## Computed band gap and mean nearest-neighbour distance, crystals of three elements

The band gap and mean nearest-neighbour distance shown here were calculated for 7 crystals of three elements with SIESTA 5.4.2 at the vdW-DF-cx level. Mean atomic mass follows from the formula alone and is not a result of the calculations.

| crystal | band gap (eV) | mean nearest-neighbour distance (Å) | mean atomic mass (u) |
|---|---|---|---|
| PbSnS2 (Pmc2_1) | 0.8 | 2.7051 | 97.5 |
| Cd2SeS (R3m) | 0.7 | 2.5511 | 84.0 |
| HfSnC2 (P-4m2) | 0.5 | 2.1798 | 80.3 |
| NiPdGe2 (P2_1/m) | 0.0 | 2.4126 | 77.6 |
| TaSbCl (P3m1) | 0.0 | 2.6773 | 112.7 |
| InCu2Ag (P3m1) | 0.0 | 2.6134 | 87.4 |
| Si4GeC3 (P3m1) | 0.0 | 1.9656 | 27.6 |

Crystals with higher mean atomic masses mostly have larger mean nearest-neighbour distances as well. HfSnC2 and NiPdGe2 go against this. HfSnC2 has the higher mean atomic mass (80.3 u against 77.6 u), yet its mean nearest-neighbour distance, 2.1798 Å, is smaller than that of NiPdGe2, 2.4126 Å. At 2.7051 Å, the mean nearest-neighbour distance of PbSnS2 is the largest in the table. At 1.9656 Å, that of Si4GeC3 is the smallest.